For 12 crystals of space group P4/mmm, the table gives the volume per atom and density. These are calculated values, obtained with PBEsol in VASP 6.6.1. We include the mean atomic mass for reference. It comes from the chemical formula, not from the calculations.

```
crystal    volume per atom (Å³)  mean atomic mass (u)  density (g/cm³)
Cu3Pd                      12.2                  74.3            10.08
ZrTaNb2N4                  10.8                  64.3             9.88
Fe2Co3Ru                   11.2                  64.9             9.60
MnFe5Ni6                   10.7                  57.2             8.87
NbSnPb2O6                  13.5                  72.2             8.86
SbAs                       24.3                  98.3             6.71
GeAs                       19.3                  73.8             6.34
Ba2SrPbO                   30.7                 117.1             6.33
EuTiSO2                    14.6                  52.8             5.98
Sr2ZrSnO6                  13.8                  48.1             5.81
Li2ICl                     21.5                  44.1             3.40
Na2Mg3P2S                  18.8                  26.6             2.36
```

If we compare two crystals, the one with the larger volume per atom will in most cases have the lower density. SbAs and Sr2ZrSnO6 go against this. Although SbAs has the larger volume per atom of the two (24.3 Å³ and 13.8 Å³), its density of 6.71 g/cm³ is higher than the 5.81 g/cm³ of Sr2ZrSnO6. The mean atomic mass explains the result. For SbAs it is 98.3 u, for Sr2ZrSnO6 only 48.1 u, and this difference outweighs the larger volume per atom of SbAs, so SbAs is denser. The same kind of exception appears with Ba2SrPbO and Na2Mg3P2S. Here Ba2SrPbO is the one with the larger volume per atom, 30.7 Å³ as opposed to 18.8 Å³, yet the density of Ba2SrPbO, 6.33 g/cm³, is higher than the 2.36 g/cm³ found for Na2Mg3P2S. Density is mean atomic mass over volume per atom. In Ba2SrPbO the atoms occupy more room than in Na2Mg3P2S, but they are heavier on average, 117.1 u versus 26.6 u, and that is what makes Ba2SrPbO the denser crystal. Of all the crystals in the table, Ba2SrPbO has the largest volume per atom, 30.7 Å³, and MnFe5Ni6 the smallest, 10.7 Å³.